### Results for crystals of three elements: band gaps

Calculations with PBE+D4 in VASP were carried out for 8 crystals of three elements. The table gives the resulting band gaps. The atomic positions and cell parameters were fixed at the result of a preceding relaxation with PBEsol. Mean atomic masses are included for reference. They follow from the formula and are not outputs of the calculations.

```
crystal,structure,band gap (eV),mean atomic mass (u)
K3GaCl6,Fm-3m,3.576,39.97
SrIn2Ag,P4/mmm,0.000,106.28
GaAgTe2,Ama2,0.000,108.20
MgCdTe2,R3m,1.402,97.98
AlInO3,P6_3/mmc,2.386,37.96
Mg2CdAg,Heusler,0.000,67.22
CsAg3S2,C2/m,0.475,86.77
Ga4CdAu,Pmn2_1,0.000,98.05
```

Dividing the table into the 4 crystals that contain silver and the remainder gives mean band gaps of 0.119 eV and 1.841 eV, respectively. As a rule, the crystals whose band gap is larger are those whose mean atomic mass is lower. The tendency is not without exceptions. The tendency does not hold for MgCdTe2 and Mg2CdAg: with 1.402 eV the band gap of MgCdTe2 is larger than the 0.000 eV of Mg2CdAg, while the mean atomic mass of MgCdTe2, 97.98 u, is higher than that of Mg2CdAg, 67.22 u.